The table contains 19 films that contain lead together with their surface energy and ionisation energy, which were calculated with r2SCAN in VASP.

```
crystal            crystal structure    film  surface energy (J/m²)  ionisation energy (eV)
Mg3SnPb2Se6(010)                C2/m   6.2 Å                   0.61                    3.99
SnPb4Se3S2(11-20)               R-3m   6.4 Å                   0.53                    4.14
Pb2TeSe(001)                    C2/m  14.5 Å                   0.32                    4.25
SnPbTe2(110)                  P4/mmm   6.4 Å                   0.14                    4.30
Pb2TeS(11-20)                   R-3m   6.5 Å                   0.53                    4.46
Sn2Pb3S5(010)                   C2/m   5.8 Å                   0.07                    4.54
GePbC(11-20)                   P-3m1   3.9 Å                   0.78                    4.57
SnPb2Te2Se(11-20)              P-3m1   4.4 Å                   0.20                    4.70
Pb3TeSe2(110)                   P2/m  11.4 Å                   0.37                    4.81
PbSnS2(010)                     Amm2   6.1 Å                   0.45                    4.91
PbSe2(100)                    I4/mcm  12.8 Å                   0.37                    4.93
PbTe(010)                  NiAs type   7.7 Å                   0.26                    4.98
MgPbSeS(11-20)                 P-6m2   7.9 Å                   0.25                    5.41
Ba2SnPbO6(100)                  I4/m   8.9 Å                   1.09                    6.12
TlPbI3(110)                     Cmcm  17.5 Å                   0.17                    6.20
PbHBrO(100)                     Pnma   3.6 Å                   0.33                    6.20
PbF2(010)                       Pnma   9.6 Å                   0.39                    6.33
PbSO3(010)                    P2_1/m  10.6 Å                   0.41                    6.37
PbO2(100)                     rutile  10.0 Å                   0.95                    7.94
```

The surface energy and the ionisation energy did not appear to be related in any clear way. Averaged over the 4 crystals that contain oxygen, the ionisation energy was 6.66 eV. For the other crystals it was 4.83 eV. PbO2(100) came out with the highest ionisation energy, 7.94 eV, and Mg3SnPb2Se6(010) with the lowest ionisation energy, 3.99 eV.